Here we give calculated band gap, formation energy, volume per atom and minimum optical phonon frequency for 10 crystals of four elements. All values come from PBE runs in the unnamed plane-wave code.

```
crystal      structure  band gap (eV)  formation energy (eV/atom)  volume per atom (Å³)  min. optical phonon at Γ (cm⁻¹)
FeAgC2O6           R-3           0.36                       −1.14                  11.3                            92.34
Al6CoRh3Ru2       Pmmm           0.00                       −0.88                  13.2                            87.38
Al2InCuO4        P-6m2           0.00                       −2.08                  11.2                            57.59
ScAlIn2O4        P-3m1           0.00                       −2.23                  13.5                            39.82
Cs4NbBiCl12       R-3m           0.62                       −1.64                  37.2                           −30.48
BaSr2Sn3O9       P-3m1           0.83                       −2.15                  14.1                          −132.81
CaLaTa2O6        Fm-3m           0.00                       −2.72                  13.3                          −147.39
Sr3Nb2CdO9       P-3m1           2.98                       −2.63                  14.3                          −158.56
TiTa2SnO8        I-42m           0.61                       −2.40                  11.9                          −177.00
YScAl2O6         I-42m           3.04                       −3.15                  10.0                          −236.69
```

On the whole, entries whose minimum optical phonon frequency is higher also show a higher formation energy. Compare CaLaTa2O6 and TiTa2SnO8: CaLaTa2O6 has the higher minimum optical phonon frequency, −147.39 cm⁻¹ against −177.00 cm⁻¹, yet its formation energy of −2.72 eV/atom is lower than the −2.40 eV/atom found for TiTa2SnO8. Of all entries, FeAgC2O6 has the highest minimum optical phonon frequency, at 92.34 cm⁻¹, and YScAl2O6 the lowest, at −236.69 cm⁻¹. For the phonon table, negative values indicate imaginary frequencies, which tell us the structure is not stable in this arrangement.